# Calculated band gaps of crystals of space group R3m

Listed below are the band gaps of 8 crystals of space group R3m, as obtained from calculations at the PBE+D3(BJ) level with PySCF. The mean atomic mass requires no calculation of the kind reported here, since it is fixed by the chemical formula.

```
crystal,band gap (eV),mean atomic mass (u)
AuBiAsBr,0.344,140
Sb2Te2Se,0.176,116
InBiTeSe2,0.327,122
InTe,0.183,121
BiSb3Se6,0.000,105
BiSb3S6,0.305,77
InSbTe2Se,0.000,114
GaInSeS,0.537,74
```

The mean band gap is 0.120 eV for the 4 entries that contain antimony and 0.348 eV for all other entries. The data do not indicate a systematic dependence of the band gap on the mean atomic mass.

It is known that PBE+D3(BJ) usually gives band gaps smaller than those measured.